## Crystals of space group P4/mmm compared by density of states near the Fermi level and density of states at the Fermi level

The table lists the density of states near the Fermi level and density of states at the Fermi level of 6 crystals of space group P4/mmm, all calculated with PBEsol in FLEUR.

```
crystal,DOS within 0.2 eV of the Fermi level (states/eV per atom),DOS at the Fermi level (states/eV per atom)
Fe2CoNi,1.170,1.284
MnFe2Co,1.103,1.062
Mn2FeNi,1.003,1.015
Fe2CoPd,0.729,0.748
HfNbPb2O6,0.360,0.408
Ba2HfNbO6,0.230,0.230
```

In this table the density of states at the Fermi level rises in step with the density of states near the Fermi level: the two orders agree in every position. Of all entries, Fe2CoNi has the highest density of states at the Fermi level, 1.284 states/eV per atom, and Ba2HfNbO6 the lowest, 0.230 states/eV per atom.